### Density of states near the Fermi level, surface energy and work function calculated for films that contain antimony

Using the unnamed code with r2SCAN+rVV10, we computed the density of states near the Fermi level, surface energy and work function of 6 films that contain antimony. The results are listed in the table.

| crystal | crystal structure | film | DOS within 0.2 eV of the Fermi level (states/eV per atom) | surface energy (J/m²) | work function (eV) |
|---|---|---|---|---|---|
| ThSb(001) | rock salt | 18.9 Å | 0.74 | 0.8 | 3.5 |
| In2AuSb3(010) | Imm2 | 20.9 Å | 0.49 | 0.6 | 4.9 |
| Cu3SbTe4(100) | I-42m | 15.1 Å | 0.48 | 0.6 | 5.1 |
| NiSb2(010) | Pnnm | 15.7 Å | 0.44 | 1.1 | 4.7 |
| Rb2SbCl6(111) | Fm-3m | 5.8 Å | 0.37 | 0.2 | 5.2 |
| InCu2Sb(11-20) | P-6m2 | 12.6 Å | 0.34 | 1.1 | 4.5 |

- I found that a higher surface energy usually went together with a smaller work function.
- The trend was broken by NiSb2(010) and ThSb(001): although the surface energy of NiSb2(010) (1.1 J/m²) was higher than that of ThSb(001) (0.8 J/m²), its work function (4.7 eV) was larger than that of ThSb(001) (3.5 eV).
- Of all the crystals in the table, Rb2SbCl6(111) had the largest work function (5.2 eV), and ThSb(001) had the smallest work function (3.5 eV).